For 10 crystals that contain vanadium, the Fermi velocity and density of states near the Fermi level were computed with PBEsol using SIESTA, and the results are given in the table. Before these calculations, all structures had been relaxed using PBE. No calculation is involved in the mean atomic mass, which is obtained from the formula of each crystal.

```
crystal  structure  mean Fermi velocity (×10⁵ m/s)  DOS within 0.2 eV of the Fermi level (states/eV per atom)  mean atomic mass (u)
ScTa2V        Pmm2                             3.0                                                      1.129                   114
VNiPt         Imm2                             3.5                                                      0.830                   102
VNiPd         Imm2                             3.3                                                      0.914                    72
TaVC2       P4/mmm                             5.2                                                      0.503                    64
VNi2          Immm                             3.4                                                      0.888                    56
TiVMnCo       P4mm                             2.2                                                      0.903                    53
VCo2Si     Heusler                             1.9                                                      0.991                    49
VFeCoSi      F-43m                             2.0                                                      0.531                    48
ScTi2V        Pmm2                             2.0                                                      1.265                    48
NbVC2         R-3m                             4.8                                                      0.443                    42
```

Of the crystals listed, TaVC2 has the highest Fermi velocity, at 5.2 ×10⁵ m/s, and VCo2Si has the lowest, at 1.9 ×10⁵ m/s. In most cases, a crystal with a higher density of states near the Fermi level than another has the lower Fermi velocity of the two. The tendency does not hold for VNiPd and VFeCoSi: VNiPd has the higher density of states near the Fermi level of the two, 0.914 states/eV per atom against 0.531 states/eV per atom, but its Fermi velocity, 3.3 ×10⁵ m/s, is higher than that of VFeCoSi, 2.0 ×10⁵ m/s. For the 3 crystals that contain cobalt, the mean Fermi velocity comes to 2.0 ×10⁵ m/s, whereas the other crystals average 3.6 ×10⁵ m/s.